# Density of states near the Fermi level, mean nearest-neighbour distance and work function of films with (001) faces

Here are 8 films with (001) faces. Their density of states near the Fermi level, mean nearest-neighbour distance and work function were calculated with PBEsol in VASP.

| crystal | crystal structure | film | DOS within 0.2 eV of the Fermi level (states/eV per atom) | mean nearest-neighbour distance (Å) | work function (eV) |
|---|---|---|---|---|---|
| Ba2BiSb2(001) | Immm | 5.0 Å | 0.7 | 3.3061 | 1.71 |
| MgPb(001) | Pmma | 10.7 Å | 0.4 | 3.1494 | 3.80 |
| ScBi(001) | rock salt | 8.9 Å | 0.2 | 2.9161 | 4.08 |
| Mg2Ag(001) | – | 10 Å, Mg at the surface | 0.3 | 2.8125 | 3.44 |
| Mg2AgSn2(001) | I4_1/amd | 15.7 Å | 0.4 | 2.8004 | 4.04 |
| Pt2Mo(001) | Immm | 12.4 Å | 0.8 | 2.6967 | 5.55 |
| Co(001) | fcc | 8.8 Å | 1.2 | 2.4147 | 4.79 |
| Fe(001) | fcc | 6.8 Å | 1.0 | 2.4070 | 4.91 |

A larger work function usually goes with a smaller mean nearest-neighbour distance. Compare MgPb(001) and Mg2Ag(001): the work function of MgPb(001) is larger (3.80 eV against 3.44 eV), while its mean nearest-neighbour distance is larger (3.1494 Å against 2.8125 Å). Ba2BiSb2(001) tops the table in mean nearest-neighbour distance with 3.3061 Å, while Fe(001) sits at the bottom with 2.4070 Å.